Crystals of space group P-6m2, Debye temperature, longitudinal speed of sound and shear modulus

Below are Debye temperature, longitudinal speed of sound and shear modulus of 8 crystals of space group P-6m2, calculated with PET-OMat-S using UPET 0.3.1. The mean atomic mass column is taken from the formula, not calculated.

```
crystal	mean atomic mass (u)	elastic Debye temperature (K)	longitudinal speed of sound (km/s)	shear modulus (GPa)
NiIr5	170.0	336.48	4.83	118.81
WP2	81.9	362.75	4.96	63.76
TaNb7N8	59.0	662.89	7.92	176.67
La7Sc	127.2	120.27	2.46	8.28
Fe3Pd	68.5	490.34	5.59	111.50
SrMgGe	61.5	242.71	3.95	17.97
CoNi4Pd5	82.6	335.29	4.97	58.00
Cr4GaTlC2	63.3	442.59	5.29	81.80
```

TaNb7N8 tops the table in longitudinal speed of sound with 7.92 km/s, while La7Sc sits at the bottom with 2.46 km/s. Where the Debye temperature is higher, the longitudinal speed of sound is mostly higher as well. An exception: NiIr5 has a higher Debye temperature than CoNi4Pd5 (336.48 K, 335.29 K), and still its longitudinal speed of sound is lower (4.83 km/s, 4.97 km/s).